## Crystals of space group Imma: density and lattice parameter a

Calculations with AM05 in SIESTA 5.4.2 provided the density and lattice parameter a for the 11 crystals of space group Imma in the following table.

| crystal | density (g/cm³) | a (Å) |
|---|---|---|
| LaAlO3 | 6.536 | 5.352 |
| MgZnSnO4 | 5.556 | 6.119 |
| BaYO3 | 5.468 | 6.124 |
| SrHfO3 | 7.686 | 5.769 |
| ZrAlPd | 7.426 | 5.269 |
| ZrAlCu | 6.344 | 5.082 |
| TiSnS4 | 3.750 | 6.884 |
| Mg2SnO4 | 4.587 | 6.115 |
| ZrAlAu | 9.844 | 5.286 |
| Ca3SiO | 2.670 | 6.607 |
| ZrAlAg | 6.996 | 5.355 |

In general, a larger lattice parameter a goes with a lower density in this table, though not in every case. For SrHfO3 and ZrAlCu, the tendency is reversed. Although SrHfO3 has the larger lattice parameter a (5.769 Å against 5.082 Å), its density of 7.686 g/cm³ is higher than that of ZrAlCu, 6.344 g/cm³. The 5 crystals that contain aluminium have a mean density of 7.429 g/cm³, while the others average 4.953 g/cm³.